## Table: surface energy, work function and mean nearest-neighbour distance of films with (001) faces

For 7 films with (001) faces, we calculated the surface energy, work function and mean nearest-neighbour distance with PBE, using Quantum ESPRESSO. The results are collected in the following table.

```
crystal     crystal structure    film  surface energy (J/m²)  work function (eV)  mean nearest-neighbour distance (Å)
IrO2(001)              rutile   8.0 Å                  2.433                5.04                               1.9382
WSi2(001)              I4/mmm   3.9 Å                  2.378                4.52                               2.5339
MnSi(001)               P2_13   9.0 Å                  2.037                4.27                               2.3331
Ti2O3(001)               Pnma   4.1 Å                  1.673                3.71                               1.8947
Ti(001)                   fcc  12.3 Å                  1.626                4.01                               2.8277
LaSb(001)           rock salt   9.8 Å                  0.487                3.70                               3.2258
In(001)                   bcc  17.2 Å                  0.367                3.65                               3.2659
```

The largest mean nearest-neighbour distance in the table belongs to In(001), with 3.2659 Å, and the smallest to Ti2O3(001), with 1.8947 Å. In most cases, the crystal with the larger mean nearest-neighbour distance has the lower surface energy. WSi2(001) and Ti2O3(001) go against this tendency. With a mean nearest-neighbour distance of 2.5339 Å, WSi2(001) is above Ti2O3(001) (1.8947 Å), while the surface energy of WSi2(001), 2.378 J/m², is higher than that of Ti2O3(001), 1.673 J/m².